Table of formation energies for crystals of three elements

For 7 crystals of three elements, LDA calculations in SIESTA 5.4.2 yield the formation energies shown in the table. The mean atomic mass does not come from the calculations. It follows directly from the formula.

\begin{tabular}{lrrr}
\hline
crystal & structure & formation energy (eV/atom) & mean atomic mass (u) \\
\hline
TaWC2 & P3m1 & 0.2860 & 97.20 \\
IrRuO4 & P-42\_1m & -1.4032 & 59.55 \\
VBC & P-6m2 & -0.2362 & 24.59 \\
HfSiC2 & P-4m2 & 0.0111 & 57.65 \\
NbSiC2 & Cm & 0.0424 & 36.25 \\
Rb2Mg5Sn3 & I4/mmm & -0.2807 & 64.86 \\
Sn2SeS3 & Pmc2\_1 & -0.5555 & 68.76 \\
\hline
\end{tabular}

Across the table, the mean atomic mass and the formation energy vary without a clear connection. For the 4 crystals that contain carbon, the formation energy averages 0.0258 eV/atom. The rest average -0.7465 eV/atom.